## Band gap and maximum atomic spin moment of crystals that contain fluorine

None of the values below were measured. The band gap and maximum atomic spin moment of these 8 crystals that contain fluorine were calculated with HSE06 in VASP. The atoms sit where a prior relaxation with PBEsol placed them. The column for mean atomic mass is the exception here: it is read off the formula, not computed.

| crystal | structure | band gap (eV) | mean atomic mass (u) | max. spin moment of an atom (μB) |
|---|---|---|---|---|
| CaLiCrF6 | P-31c | 6.027 | 23.67 | 2.9 |
| MgMnF4 | Cmmm | 5.048 | 25.87 | 4.7 |
| CrNF | Cmmm | 0.000 | 28.33 | 2.7 |
| MnCoF6 | R-3 | 1.952 | 28.48 | 3.0 |
| KCoF3 | cubic perovskite | 0.000 | 31.01 | 2.8 |
| CoF2 | rutile | 4.968 | 32.31 | 2.8 |
| Rb2KCrF6 | Fm-3m | 6.034 | 37.60 | 2.9 |
| InCoF4 | P-43m | 0.000 | 41.62 | 2.7 |

Where the maximum atomic spin moment is larger, the band gap is mostly larger too. Not every pair fits. With a maximum atomic spin moment of 4.7 μB, MgMnF4 is ahead of Rb2KCrF6 at 2.9 μB, but its band gap of 5.048 eV is smaller than the 6.034 eV of Rb2KCrF6.